**Results for crystals of space group Cmmm, band gap, mean nearest-neighbour distance and density**

Below are 6 crystals of space group Cmmm with their band gap, mean nearest-neighbour distance and density. The values were calculated with PBE+D3(BJ), using CP2K. The mean atomic mass is not an output of the calculations but is fixed by the formula. Band gaps calculated with PBE+D3(BJ) are usually smaller than measured ones.

| crystal | mean atomic mass (u) | band gap (eV) | mean nearest-neighbour distance (Å) | density (g/cm³) |
|---|---|---|---|---|
| LaBi2 | 185.6 | 0.0 | 3.3373 | 9.8 |
| Ag2AuSn3 | 128.1 | 0.0 | 3.0657 | 9.8 |
| SiSn3O8 | 42.7 | 0.7 | 1.9241 | 6.3 |
| AuBiH4 | 68.3 | 0.0 | 1.8641 | 8.8 |
| SnSiO4 | 35.1 | 1.7 | 1.8476 | 5.7 |
| SiGeO4 | 27.5 | 2.6 | 1.8158 | 5.2 |

Averaged over the 3 crystals that contain oxygen, the band gap is 1.7 eV, against 0.0 eV for the rest. The density and the band gap mostly run opposite: where the density is higher, the band gap tends to be smaller.